The table below collects the formation energy and volume per atom for 11 crystals of two elements, computed with r2SCAN in the unnamed code. As for the mean atomic mass, that's read straight off the formula rather than computed.

| crystal | structure | formation energy (eV/atom) | mean atomic mass (u) | volume per atom (Å³) |
|---|---|---|---|---|
| CaS | rock salt | -2.481 | 36.1 | 23.1 |
| TiRu | CsCl type | -0.846 | 74.5 | 14.4 |
| Ta8Pt | I4/mmm | -0.210 | 182.5 | 17.6 |
| TiRe2 | P6_3/mmc | -0.255 | 140.1 | 16.1 |
| CaBr2 | rutile | -2.425 | 66.6 | 33.7 |
| NbIn | R-3m | 0.204 | 103.9 | 20.9 |
| Cu2Au | CdI2 type | 0.062 | 108.0 | 13.9 |
| MoPb2 | P6_222 | 0.697 | 170.1 | 22.1 |
| Y3Ag4 | R-3 | -0.307 | 99.7 | 23.1 |
| Ta2O5 | Pbam | -2.975 | 63.1 | 17.3 |
| CoS | NiAs type | -0.327 | 45.5 | 12.3 |

If we look down the volume per atom column, CaBr2 has the largest volume per atom, 33.7 Å³, while CoS has the smallest volume per atom, 12.3 Å³. Here the volume per atom doesn't say much about the formation energy, and the two don't line up in any clear way. Look at Ta8Pt and Ta2O5. Their volume per atom is nearly the same (17.6 Å³, 17.3 Å³), but the formation energy is not: -0.210 eV/atom for Ta8Pt, -2.975 eV/atom for Ta2O5.